In this section I turn to 8 crystals that contain potassium. Their elastic constant C44 and elastic constant C12, as listed below, come from calculations with HSE06 that I carried out in the unnamed plane-wave code.

```
crystal	structure	C44 (GPa)	C12 (GPa)
KBaV2O6	Fm-3m	149	129.23
Rb2KTaNb2O9	P3m1	21	73.82
KBaTa2O6	Fm-3m	99	102.21
Rb2KTa2NbO9	P3m1	26	84.33
Rb2KTa3O9	P3m1	24	98.71
KInSe2	R-3m	21	32.80
Rb2KNb3O9	P3m1	21	64.71
K2O	antifluorite	9	12.76
```

A higher elastic constant C44 goes, in most cases, with a higher elastic constant C12. A counterexample: Rb2KTa2NbO9 (elastic constant C44 26 GPa, elastic constant C12 84.33 GPa) and Rb2KTa3O9 (elastic constant C44 24 GPa, elastic constant C12 98.71 GPa). The elastic constant C44 of Rb2KTa2NbO9 is higher, yet its elastic constant C12 is lower. The highest elastic constant C12 in the table belongs to KBaV2O6 and the lowest to K2O. Calculations of this kind do not show whether all of these crystals can be made, and some of them exist only on paper.